Density, mean nearest-neighbour distance and density of states near the Fermi level across crystals of four elements

Let's look at 13 crystals of four elements. We use VASP with SCAN to calculate their density, mean nearest-neighbour distance and density of states near the Fermi level, and the table sums them up.

```
crystal,structure,density (g/cm³),mean nearest-neighbour distance (Å),DOS within 0.2 eV of the Fermi level (states/eV per atom)
Ca6SiGeN2,Fm-3m,2.79,2.59,0.77
Sc3Al3Ga2Ru,P-62m,4.83,2.65,0.49
Sc3Al3Ga2Ir,P-62m,5.81,2.65,0.35
V2CoNiSi2,R3m,5.83,2.32,0.73
Ba2TiNbO6,Fm-3m,6.35,2.19,0.22
BaFe2AsP,I4mm,6.41,2.43,0.53
TiAlCoCu,P4mm,6.51,2.49,0.62
Hf2CoNi2Si4,Imm2,7.92,2.37,0.61
Hf2TiNb2C5,I4mm,9.46,2.21,0.26
TaNb2VN4,R3m,9.50,2.14,0.59
ZrHf2CN,R3m,10.84,2.23,0.69
HfTaNb2N4,P2/m,11.53,2.19,0.37
TaWSiC,C2/m,13.11,2.26,0.35
```

Mean nearest-neighbour distance and density tend to pull in opposite directions here: a larger mean nearest-neighbour distance usually comes with a lower density. TaWSiC breaks this: its mean nearest-neighbour distance is 2.26 Å against 2.19 Å for Ba2TiNbO6, so it has the larger mean nearest-neighbour distance, yet its density of 13.11 g/cm³ is higher than the 6.35 g/cm³ of Ba2TiNbO6. Another pair that doesn't fit is TiAlCoCu and V2CoNiSi2. If you put their numbers side by side, the mean nearest-neighbour distance is 2.49 Å for TiAlCoCu and 2.32 Å for V2CoNiSi2, so TiAlCoCu has the larger mean nearest-neighbour distance. The density, though, is 6.51 g/cm³ for TiAlCoCu and 5.83 g/cm³ for V2CoNiSi2, which makes it higher for TiAlCoCu.